Using PBE+D3(BJ) in SIESTA, we calculated the band gaps of 9 crystals that contain magnesium, which the table below summarizes. The calculations start from structures previously relaxed with PBEsol. Mean atomic masses are obtained from the formula and are not results of the calculations.

```json
[
  {"crystal": "MgCdTe2", "structure": "P3m1", "band gap (eV)": 1.5, "mean atomic mass (u)": 98.0},
  {"crystal": "MgZn2Te2Se", "structure": "Imm2", "band gap (eV)": 1.5, "mean atomic mass (u)": 81.5},
  {"crystal": "Mg3TeSeS", "structure": "Imm2", "band gap (eV)": 2.1, "mean atomic mass (u)": 51.9},
  {"crystal": "MgCdS2", "structure": "P3m1", "band gap (eV)": 2.2, "mean atomic mass (u)": 50.2},
  {"crystal": "MgZnSeS", "structure": "R3m", "band gap (eV)": 1.9, "mean atomic mass (u)": 50.2},
  {"crystal": "MgZn3S4", "structure": "Pmn2_1", "band gap (eV)": 2.8, "mean atomic mass (u)": 43.6},
  {"crystal": "MgZn3O4", "structure": "Amm2", "band gap (eV)": 1.5, "mean atomic mass (u)": 35.6},
  {"crystal": "Mg2SiS4", "structure": "spinel", "band gap (eV)": 1.2, "mean atomic mass (u)": 29.3},
  {"crystal": "Mg2SiO4", "structure": "spinel", "band gap (eV)": 4.9, "mean atomic mass (u)": 20.1}
]
```

In this table, the mean atomic mass and the band gap vary largely independently of each other. Values of the band gap lie between 1.2 eV, for Mg2SiS4, and 4.9 eV, for Mg2SiO4.